This table gives the density of states near the Fermi level and Debye temperature of 12 crystals that contain silicon, as obtained from HSE06 calculations carried out in the unnamed plane-wave code.

\begin{tabular}{lrr}
\hline
crystal & DOS within 0.2 eV of the Fermi level (states/eV per atom) & elastic Debye temperature (K) \\
\hline
BaMgSi3 (I-4m2) & 0.27 & 237.89 \\
PtRhSi (half-Heusler) & 0.26 & 360.28 \\
HfTa2SiC4 (P3m1) & 0.42 & 376.37 \\
LaZnSi (P6\_3/mmc) & 0.53 & 384.63 \\
CoPtSi (half-Heusler) & 0.30 & 385.25 \\
ZrTa2SiC4 (P3m1) & 0.46 & 386.89 \\
NiPtSi2 (Pmn2\_1) & 0.23 & 409.27 \\
PtSi2 (Pnnm) & 0.26 & 414.69 \\
Zr3WSi2 (Fmm2) & 0.50 & 484.91 \\
V3WSi2 (Fmm2) & 0.47 & 537.85 \\
Ti2TaSi2 (P4/mbm) & 0.32 & 539.46 \\
TiCo2Si2 (I4/mmm) & 0.35 & 614.03 \\
\hline
\end{tabular}

Among the crystals in the table, LaZnSi has the highest density of states near the Fermi level (0.53 states/eV per atom) and NiPtSi2 has the lowest density of states near the Fermi level (0.23 states/eV per atom). The Debye temperature does not follow the density of states near the Fermi level in any obvious way here. Averaged over the 4 crystals that contain platinum, the density of states near the Fermi level is 0.26 states/eV per atom. For the others, the mean is 0.41 states/eV per atom.